### Selected crystals of two elements and their calculated estimated Vickers hardness and maximum zone-centre phonon frequency without LO shift

The following table presents the estimated Vickers hardness and maximum zone-centre phonon frequency without LO shift of 14 crystals of two elements, as calculated with PET-MAD-S 1.6 using UPET.

```
crystal    structure  estimated Vickers hardness (GPa)  max. phonon at Γ, no LO shift (cm⁻¹)
Si5C7             C2                              29.2                                 996.0
BP       zinc blende                              23.5                                 802.9
Si3N4         P6_3/m                              18.5                                1044.4
BAs      zinc blende                              18.1                                 676.0
SnC      zinc blende                              12.8                                 545.0
Si7Ge          P-43m                               8.2                                 499.1
Si3Ge           P3m1                               8.1                                 490.6
Si3Ge          P-4m2                               7.9                                 489.6
GaP         wurtzite                               7.6                                 362.9
Sn5C3          P-43m                               6.1                                 501.6
GaSb        wurtzite                               4.8                                 221.9
Si5Sn7            C2                               4.5                                 423.4
Si5Sn7            Pm                               4.4                                 446.7
GaSb     zinc blende                               4.3                                 221.4
```

A higher maximum zone-centre phonon frequency without LO shift is, for the most part, accompanied by a higher estimated Vickers hardness. Sn5C3 and Si3Ge (P3m1) do not follow the tendency. The maximum zone-centre phonon frequency without LO shift is 501.6 cm⁻¹ for Sn5C3 and 490.6 cm⁻¹ for Si3Ge (P3m1), so higher for Sn5C3, while the estimated Vickers hardness of Sn5C3 (6.1 GPa) is lower than that of Si3Ge (P3m1) (8.1 GPa). A comparison of averages gives a mean estimated Vickers hardness of 5.6 GPa for the 3 crystals that contain gallium, against 12.8 GPa for all other entries.